Calculated refractive indices at 589 nm for crystals of two elements

GPAW 26.7.0 calculations with PBEsol gave the refractive indices at 589 nm of the 11 crystals of two elements set out in the table. The column of mean atomic mass comes from the chemical formula, not from the calculations.

```json
[
  {"crystal": "VN (rock salt)", "mean atomic mass (u)": 32.5, "refractive index at 589 nm": 0.8},
  {"crystal": "Ta2O5 (C2/m)", "mean atomic mass (u)": 63.1, "refractive index at 589 nm": 2.0},
  {"crystal": "Ta2Cu3 (P4/nmm)", "mean atomic mass (u)": 110.5, "refractive index at 589 nm": 2.3},
  {"crystal": "BaO (NiAs type)", "mean atomic mass (u)": 76.7, "refractive index at 589 nm": 2.4},
  {"crystal": "IrPb (NiAs type)", "mean atomic mass (u)": 199.7, "refractive index at 589 nm": 2.5},
  {"crystal": "TeO2 (P4_12_12)", "mean atomic mass (u)": 53.2, "refractive index at 589 nm": 2.7},
  {"crystal": "ZnS (P6_3mc)", "mean atomic mass (u)": 48.7, "refractive index at 589 nm": 2.8},
  {"crystal": "Mg2C3 (Pnnm)", "mean atomic mass (u)": 16.9, "refractive index at 589 nm": 2.9},
  {"crystal": "V3B2 (P4/mbm)", "mean atomic mass (u)": 34.9, "refractive index at 589 nm": 3.6},
  {"crystal": "PbSe2 (Pbcn)", "mean atomic mass (u)": 121.7, "refractive index at 589 nm": 3.6},
  {"crystal": "Y2Se3 (P-3m1)", "mean atomic mass (u)": 82.9, "refractive index at 589 nm": 3.7}
]
```

For refractive index at 589 nm, the extremes are Y2Se3 at 3.7 and VN at 0.8, the former being the highest and the latter the lowest in the set. No obvious pattern links the mean atomic mass of these crystals to their refractive index at 589 nm.